# Volume per atom and density calculated for elemental crystals

We calculated the volume per atom and density of 17 elemental crystals with PBE in VASP. The table gives the values.

\begin{tabular}{lrrr}
\hline
crystal & structure & volume per atom (Å³) & density (g/cm³) \\
\hline
Au & Fmmm & 18.9 & 17.3 \\
P & P-4n2 & 21.0 & 2.5 \\
Li & P-4m2 & 20.2 & 0.6 \\
Li & P2\_1 & 20.1 & 0.6 \\
Cu & Ia-3 & 16.1 & 6.6 \\
As & Im-3m & 23.7 & 5.3 \\
Ba & I4\_1/amd & 60.4 & 3.8 \\
Sr & Cmcm & 55.5 & 2.6 \\
P & Pbcm & 20.7 & 2.5 \\
Fe & C2/m & 11.1 & 8.4 \\
Hg & I-42d & 34.8 & 9.6 \\
I & Pm-3m & 41.4 & 5.1 \\
Te & P-1 & 33.2 & 6.4 \\
N & Imma & 9.2 & 2.5 \\
C & P4mm & 8.8 & 2.3 \\
Ca & Cmcm & 42.4 & 1.6 \\
Cu & Cmce & 12.0 & 8.8 \\
\hline
\end{tabular}

Within this set, knowing the density of a crystal said little about its volume per atom. Densities followed from a simple relation. The mean atomic mass in u was divided by the volume per atom in Å³, and the result was multiplied by 1.6605 to express it in g/cm³. The largest volume per atom in the table was found for Ba (60.4 Å³), the smallest volume per atom for C (8.8 Å³).